## Calculated formation energy, volume per atom and density of crystals of three elements

I calculated the formation energy, volume per atom and density of 13 crystals of three elements with PET-OMat-S, using UPET, and put the results in the table below. The average atomic mass is fixed by the formula, so it doesn't depend on the calculations.

| crystal | structure | formation energy (eV/atom) | volume per atom (Å³) | mean atomic mass (u) | density (g/cm³) |
|---|---|---|---|---|---|
| MgAgP | P-62m | -0.29 | 17.73 | 54 | 5.1 |
| CoAgMo6 | Pm-3 | 0.26 | 15.31 | 93 | 10.1 |
| LiCu2P2 | I4/mmm | -0.33 | 14.37 | 39 | 4.5 |
| Cr3Si4As2 | C222 | -0.02 | 12.96 | 46 | 6.0 |
| Fe3Co3Pt2 | Pmmm | -0.11 | 12.57 | 92 | 12.1 |
| CsCuCl3 | cubic perovskite | -1.26 | 24.67 | 61 | 4.1 |
| Cd3HgSe4 | P-43m | -0.51 | 30.13 | 107 | 5.9 |
| TiMoN2 | P4/mmm | -0.94 | 9.86 | 43 | 7.2 |
| Zn3Ga2Ag3 | Pmm2 | -0.02 | 16.63 | 82 | 8.2 |
| MgTi11Si8 | P4/m | -0.71 | 15.44 | 39 | 4.2 |
| TaVSe5 | I4mm | -0.21 | 38.02 | 90 | 3.9 |
| HfSnS4 | Pc | -0.82 | 20.69 | 71 | 5.7 |
| Ta5CrC6 | C2/m | -0.48 | 10.94 | 86 | 13.0 |

In general, the volume per atom goes down as the density goes up. Where the density is higher, the volume per atom tends to be smaller. One case that doesn't fit is Cd3HgSe4 compared with MgTi11Si8. The density of Cd3HgSe4 is 5.9 g/cm³ and that of MgTi11Si8 is 4.2 g/cm³, but the volume per atom of Cd3HgSe4 (30.13 Å³) is larger than the 15.44 Å³ of MgTi11Si8.

Although Cd3HgSe4 has the larger volume per atom, it is the denser of the two because its atoms are heavier on average: 107 u against 39 u for MgTi11Si8. Likewise, Zn3Ga2Ag3 has a higher density than LiCu2P2 (8.2 g/cm³ compared with 4.5 g/cm³), and still its volume per atom is larger, at 16.63 Å³ compared with 14.37 Å³. Its larger volume per atom would make Zn3Ga2Ag3 less dense than LiCu2P2, but the heavier atoms reverse that: 82 u on average for Zn3Ga2Ag3, against 39 u for LiCu2P2. TaVSe5 has the largest volume per atom in the table at 38.02 Å³, and TiMoN2 has the smallest volume per atom at 9.86 Å³.